Below are 6 elemental crystals. For each, Drude plasma energy and product of resistivity and mean free path were computed with AM05 in Elk. The structures were relaxed beforehand with PBE.

```
crystal,Drude plasma energy (eV),resistivity × mean free path (×10⁻¹⁶ Ω m²)
Cu (fcc),8.845,6.8
Pt (fcc),8.516,3.6
Mo (bcc),8.479,6.1
Li (bcc),6.724,9.4
K (bcc),4.168,22.3
Rb (bcc),3.740,25.7
```

Cu has the highest Drude plasma energy in the table, 8.845 eV. Rb has the lowest Drude plasma energy, 3.740 eV. Where the product of resistivity and mean free path is larger, the Drude plasma energy is mostly lower. Cu breaks the tendency. With 6.8 ×10⁻¹⁶ Ω m², its product of resistivity and mean free path is larger than the 3.6 ×10⁻¹⁶ Ω m² of Pt. Its Drude plasma energy of 8.845 eV is higher than the 8.516 eV of Pt.